# Table of volumes per atom for crystals of space group P-3m1

I computed the volumes per atom of 8 crystals of space group P-3m1 at the SevenNet-0 level with SevenNet, and the table below summarizes the values. The mean atomic mass follows from the formula alone and is not a result of the calculations.

```
crystal	mean atomic mass (u)	volume per atom (Å³)
AlNi4As3	60.81	14.28
LuAlO3	49.99	10.74
TiSi2O6	22.23	8.48
LaAl2Pb2	121.45	28.75
LuScO3	53.58	11.99
Ti2NbC3	37.45	10.63
GeSn	95.67	30.10
SnPb2Te2Se	144.55	32.81
```

Of the crystals in the table, SnPb2Te2Se has the largest volume per atom (32.81 Å³) and TiSi2O6 the smallest (8.48 Å³). Looking at the volumes per atom and mean atomic masses together, a larger volume per atom is mostly accompanied by a higher mean atomic mass. For GeSn and LaAl2Pb2, the trend is reversed: GeSn has the larger volume per atom of the two (30.10 Å³ and 28.75 Å³), but the mean atomic mass of GeSn (95.67 u) is lower than that of LaAl2Pb2 (121.45 u).